# Surface energy and mean nearest-neighbour distance for a set of films with (10-10) faces

VASP 6.6.1 calculations with PBEsol gave the surface energy and mean nearest-neighbour distance of the 17 films with (10-10) faces in the table.

| crystal | crystal structure | film | surface energy (J/m²) | mean nearest-neighbour distance (Å) |
|---|---|---|---|---|
| In3Sb2As(10-10) | P-3m1 | 3.5 Å | 0.528 | 2.73 |
| Ta2NbN3(10-10) | P-62m | 4.5 Å | 3.643 | 2.00 |
| Sr4Se3S(10-10) | R-3m | 3.8 Å | 0.822 | 2.82 |
| Pt2Ge(10-10) | P-62m | 11.8 Å | 1.580 | 2.48 |
| Cd(10-10) | hcp | 7.6 Å | 0.511 | 2.93 |
| Y(10-10) | hcp | 6.2 Å | 1.012 | 3.34 |
| TiCoSi(10-10) | P-62m | 10.3 Å | 3.091 | 2.39 |
| ZnNiTe2(10-10) | P-3m1 | 7.3 Å | 0.371 | 2.63 |
| Al(10-10) | hcp | 7.4 Å | 0.950 | 2.82 |
| AlGaCu2O4(10-10) | P-3m1 | 5.0 Å | 0.852 | 1.85 |
| Hf3Sb2S3(10-10) | P-62m | 18.7 Å | 1.290 | 2.55 |
| LiIO3(10-10) | P6_3 | 9.4 Å | 0.474 | 1.85 |
| Cd3Se2S(10-10) | P-3m1 | 13.6 Å | 0.559 | 2.57 |
| ZrSiC2(10-10) | P6_3mc | 5.7 Å | 1.428 | 1.90 |
| Hf(10-10) | hcp | 8.2 Å | 2.024 | 3.02 |
| InAgO2(10-10) | R-3m | 3.8 Å | 1.348 | 2.05 |
| CoSn(10-10) | P6/mmm | 6.0 Å | 1.674 | 2.51 |

Here the mean nearest-neighbour distance gives no clear indication of the surface energy.